### Films that contain sulfur: surface energy, band gap and maximum atomic spin moment

The table lists the surface energy, band gap and maximum atomic spin moment of 6 films that contain sulfur, calculated with PBEsol in GPAW 26.7.0.

| crystal | crystal structure | film | surface energy (J/m²) | band gap (eV) | max. spin moment of an atom (μB) |
|---|---|---|---|---|---|
| V2Te2S(11-20) | P-6m2 | 3.8 Å | 0.77 | 0.000 | 2.2 |
| MnS2(001) | Pa-3 | 5.4 Å | 1.03 | 0.000 | 2.8 |
| KCrS2(11-20) | R-3m | 5.4 Å | 0.60 | 0.000 | 2.8 |
| KMnCuS2(100) | I-4m2 | 3.9 Å | 0.52 | 0.149 | 4.0 |
| MnCdSeS(11-20) | R3m | 3.8 Å | 0.34 | 0.368 | 4.1 |
| MnCd2S3(010) | Imm2 | 12.1 Å | 0.43 | 0.570 | 4.1 |

The band gap and the maximum atomic spin moment tend to rise together: a larger band gap usually comes with a larger maximum atomic spin moment.